Here I have collected minimum optical phonon frequency and maximum zone-centre phonon frequency without LO shift for 9 crystals that contain zinc. All values were calculated with PBEsol, using the unnamed plane-wave code.

```
crystal            min. optical phonon at Γ (cm⁻¹)  max. phonon at Γ, no LO shift (cm⁻¹)
Zn4CdS5 (R3m)                                   38                                 343.1
ZnSnN2 (R3m)                                    92                                 623.3
ZnCdSe2 (Pmn2_1)                                34                                 213.1
Zn3Hg2S5 (R3m)                                  21                                 334.4
Zn4As2S (P3m1)                                 -38                                 385.5
Zn2Ni2AsP (P4mm)                                94                                 276.7
V2ZnO6 (C2)                                     55                                 985.1
Mg2ZnHgS4 (P4mm)                               -55                                 300.7
Zn2Cd3S5 (I4/mmm)                              -90                                 290.3
```

In this table I see no clear relation between maximum zone-centre phonon frequency without LO shift and minimum optical phonon frequency. The phonon frequencies in the table follow the usual convention, with imaginary frequencies written as negative numbers. If one is present, this form of the structure is not stable.